## Minimum direct gap, ionisation energy and electron affinity across sheets that contain tin

Here you will find 10 sheets that contain tin, each with its minimum direct gap, ionisation energy and electron affinity as calculated in VASP 6.6.1 at the r2SCAN level. The structures used here come from an earlier relaxation with r2SCAN+D3(BJ).

\begin{tabular}{lrrrr}
\hline
crystal & form & minimum direct gap (eV) & ionisation energy (eV) & electron affinity (eV) \\
\hline
SnH4N2F2 & 2 layers & 4.11 & 6.24 & 2.2 \\
SnO & 3 layers & 2.23 & 4.39 & 3.8 \\
Sn3Se4S2 & single layer & 1.24 & 6.42 & 5.2 \\
SnSeS & 2 layers & 1.36 & 6.40 & 5.2 \\
SnPbI6 & single layer & 1.23 & 6.45 & 5.3 \\
GeSn2Se6 & single layer & 0.68 & 6.14 & 5.5 \\
HfSn2S6 & 2 layers & 1.82 & 6.93 & 5.6 \\
SnO2 & 2 layers & 3.35 & 8.69 & 5.7 \\
TiSn2S6 & 2 layers & 1.22 & 6.73 & 5.9 \\
ZrSnS4 & 2 layers & 1.24 & 6.91 & 6.3 \\
\hline
\end{tabular}

In general, where the electron affinity is larger, the ionisation energy is higher too, with some exceptions. It does not hold for GeSn2Se6 and Sn3Se4S2. Here the crystal with the larger electron affinity, GeSn2Se6 (5.5 eV against 5.2 eV), is also the one whose ionisation energy is lower (6.14 eV against 6.42 eV). Take HfSn2S6 and SnO2: their electron affinity hardly differs (5.6 eV versus 5.7 eV), yet their ionisation energy is 6.93 eV and 8.69 eV.